Films with (100) faces and their calculated surface energy and mean nearest-neighbour distance

This table gives the surface energy and mean nearest-neighbour distance of 10 films with (100) faces, as obtained from PET-OMAD-S calculations carried out in UPET.

| crystal | crystal structure | film | surface energy (J/m²) | mean nearest-neighbour distance (Å) |
|---|---|---|---|---|
| PbTe(100) | NiAs type | 6.7 Å | 0.5 | 3.1346 |
| Pb2SeS(100) | P4/nmm | 6.4 Å | 0.5 | 2.7043 |
| Au2SnTe3(100) | Imm2 | 9.1 Å | 0.2 | 2.6892 |
| MgZn2Te3(100) | Imm2 | 4.4 Å | 0.3 | 2.5945 |
| Ga3SbAs2(100) | C2 | 6.2 Å | 0.6 | 2.4760 |
| TiPtSi2(100) | Pmn2_1 | 5.4 Å | 1.7 | 2.4445 |
| TiSi(100) | Pnma | 6.4 Å | 2.5 | 2.4415 |
| Sc4InN5(100) | C2/m | 18.4 Å | 3.2 | 2.1441 |
| Sc5AlN6(100) | C2/m | 6.7 Å | 1.2 | 2.1262 |
| ZrTaN(100) | P4/nmm | 6.2 Å | 2.2 | 2.1037 |

The surface energy ranges from 0.2 J/m² for Au2SnTe3(100) to 3.2 J/m² for Sc4InN5(100). In most cases, a higher surface energy goes together with a smaller mean nearest-neighbour distance. A comparison of PbTe(100) with Au2SnTe3(100) runs against this tendency: PbTe(100) has a higher surface energy (0.5 J/m² against 0.2 J/m²), and yet its mean nearest-neighbour distance, 3.1346 Å, is larger than the 2.6892 Å of Au2SnTe3(100). For the 3 crystals that contain tellurium, the mean surface energy comes to 0.3 J/m². The other crystals give a mean of 1.7 J/m².